What follows are the calculated maximum atomic spin moment and mean nearest-neighbour distance of 11 crystals of space group P3m1. The method was PBE, and the program was VASP.

```
crystal	max. spin moment of an atom (μB)	mean nearest-neighbour distance (Å)
EuZn2SeC	6.6	2.3349
EuSiN2	6.5	1.8931
MnZn4S5	4.3	2.3667
CrNiO2	3.1	2.0586
FeNi2Rh	2.7	2.5260
HfTiCrN3	2.2	2.1348
CoCuAgIr	1.8	2.5908
CoRh7Ru6	1.5	2.6439
Ti4WMo3C4N4	0.6	2.1674
CaCu5O6	0.5	1.9828
GaCuO2	0.1	1.9250
```

In this table, the maximum atomic spin moment and the mean nearest-neighbour distance show no clear relation. CoRh7Ru6 has the largest mean nearest-neighbour distance in the table. The smallest belongs to EuSiN2.